### Computed net spin moment per atom, volume per atom and density for crystals that contain oxygen

Using PBE as implemented in Quantum ESPRESSO 7.5, we obtain the net spin moment per atom, volume per atom and density of 12 crystals that contain oxygen, shown in the table. The mean atomic mass follows from the formula alone and is not a result of the calculations.

| crystal | structure | net moment per atom (μB) | mean atomic mass (u) | volume per atom (Å³) | density (g/cm³) |
|---|---|---|---|---|---|
| Li2MnFeO4 | P2 | 0.000 | 23.58 | 9.2 | 4.278 |
| TiVW2O10 | Pmm2 | 0.045 | 44.75 | 12.3 | 6.050 |
| Na2LiOs2O6 | R-3 | 0.068 | 48.12 | 11.2 | 7.107 |
| TiInO3 | R3c | 0.139 | 42.14 | 11.8 | 5.925 |
| Ba2CaIrO6 | Fm-3m | 0.291 | 60.30 | 15.1 | 6.640 |
| Sr2LaRuO6 | R-3 | 0.300 | 51.12 | 15.1 | 5.625 |
| YVO3 | P6_3/mmc | 0.373 | 37.57 | 12.7 | 4.914 |
| CrCoO4 | Cmcm | 0.500 | 29.15 | 11.8 | 4.098 |
| Li2MnFeAs2O8 | Pmc2_1 | 0.646 | 28.75 | 11.8 | 4.039 |
| MnFeS2O8 | C2/m | 0.750 | 25.24 | 12.3 | 3.408 |
| BaMn4O8 | R-3m | 0.769 | 37.31 | 13.9 | 4.464 |
| Fe3P2O10 | C2/m | 0.793 | 25.96 | 11.6 | 3.704 |

Of all crystals listed, Fe3P2O10 shows the largest net spin moment per atom, at 0.793 μB, while Li2MnFeO4 shows the smallest, at 0.000 μB. The net spin moment per atom and the density run in opposite directions, with a larger net spin moment per atom generally going with a lower density. Compared with Li2MnFeO4, Ba2CaIrO6 has a larger net spin moment per atom (0.291 μB against 0.000 μB) but a higher density (6.640 g/cm³ against 4.278 g/cm³), contrary to the trend. Compared with measurement, PBE usually gives slightly larger volumes and therefore slightly lower densities.